We run LDA calculations in SIESTA on 16 crystals of space group P3m1 and collect their minimum direct gap, effective hole mass and effective electron mass in the table below. We take the crystal structures as relaxed beforehand with PBEsol, and compute everything here on top of them. The mean atomic mass in the table doesn't come from the calculations. We get it straight from the formula.

| crystal | minimum direct gap (eV) | hole mass (mₑ) | mean atomic mass (u) | electron mass (mₑ) |
|---|---|---|---|---|
| AlGaIn4N6 | 0.324 | 0.183 | 53.34 | 0.06 |
| MgCd3Te2Se2 | 0.343 | 0.266 | 96.83 | 0.08 |
| MgZn2CdO4 | 0.441 | 0.550 | 41.43 | 0.16 |
| Zn6TeSe4S | 0.452 | 0.273 | 72.32 | 0.10 |
| AlGa5As6 | 0.502 | 0.095 | 68.76 | 0.04 |
| Sn4TeSe4S3 | 0.599 | 0.607 | 84.54 | 0.39 |
| Zn3Cd3SeS5 | 0.650 | 0.378 | 64.39 | 0.12 |
| MgZn3Te2Se2 | 0.758 | 0.317 | 79.20 | 0.12 |
| Ga2InP3 | 0.881 | 0.183 | 57.86 | 0.08 |
| AlGaInP3 | 1.002 | 0.241 | 50.74 | 0.12 |
| InAlN2 | 1.093 | 0.432 | 42.45 | 0.16 |
| Zn3Pb3SeS5 | 1.165 | 0.575 | 88.08 | 1.13 |
| Mg6TeSe4S | 1.520 | 0.492 | 51.78 | 0.19 |
| YScGaN3 | 1.695 | 0.646 | 40.93 | 0.35 |
| AlGa2P3 | 1.843 | 0.236 | 43.23 | 0.36 |
| YScN2 | 1.856 | 0.436 | 40.47 | 0.68 |

Effective electron mass and effective hole mass tend to move together here: a larger effective electron mass usually comes with a larger effective hole mass. Compare AlGa2P3 with Zn3Cd3SeS5. With 0.36 mₑ against 0.12 mₑ, AlGa2P3 has the larger effective electron mass, yet its effective hole mass of 0.236 mₑ comes out smaller than the 0.378 mₑ we find for Zn3Cd3SeS5. If we scan the effective electron mass column, Zn3Pb3SeS5 comes out on top and AlGa5As6 ends up at the bottom.